Films with (100) faces: mean nearest-neighbour distance, ionisation energy, minimum direct gap and surface energy

The table holds calculated mean nearest-neighbour distance, ionisation energy, minimum direct gap and surface energy. It covers 10 films with (100) faces. The method is r2SCAN, and the program is VASP.

| crystal | crystal structure | film | mean nearest-neighbour distance (Å) | ionisation energy (eV) | minimum direct gap (eV) | surface energy (J/m²) |
|---|---|---|---|---|---|---|
| BaClF(100) | P4/nmm | 4.4 Å | 2.713 | 7.50 | 6.39 | 0.403 |
| ZrTiO4(100) | Pmma | 3.9 Å | 1.901 | 7.40 | 3.60 | 0.804 |
| HfSnO4(100) | P2_1/m | 11.3 Å | 1.985 | 7.20 | 2.74 | 1.525 |
| K5Br2Cl3(100) | C2/m | 19.9 Å | 3.110 | 6.56 | 4.47 | 0.357 |
| Cd3Se2S(100) | I-4m2 | 4.3 Å | 2.526 | 5.98 | 2.29 | 0.330 |
| ZnCdTe2(100) | Pmn2_1 | 6.8 Å | 2.650 | 5.70 | 2.39 | 0.255 |
| Al3As2P(100) | I-4m2 | 10.0 Å | 2.391 | 5.68 | 1.45 | 0.922 |
| ScIn2N3(100) | Cmc2_1 | 16.0 Å | 2.105 | 5.59 | 1.68 | 1.535 |
| ThSO(100) | P4/nmm | 5.9 Å | 2.475 | 5.56 | 2.90 | 1.235 |
| YSc2InN4(100) | I4/mmm | 9.3 Å | 2.238 | 3.79 | 1.38 | 1.062 |

The ionisation energy ranges from 3.79 eV for YSc2InN4(100) to 7.50 eV for BaClF(100). The minimum direct gaps mostly follow the ionisation energies. A crystal with a higher ionisation energy usually has a larger minimum direct gap.

Cd3Se2S(100) and ThSO(100) run against this tendency. The ionisation energy of Cd3Se2S(100) is higher, at 5.98 eV against 5.56 eV. Yet its minimum direct gap is smaller, at 2.29 eV against 2.90 eV. BaClF(100) and ZrTiO4(100) have nearly the same ionisation energy, 7.50 eV and 7.40 eV. Their minimum direct gaps differ clearly, at 6.39 eV and 3.60 eV.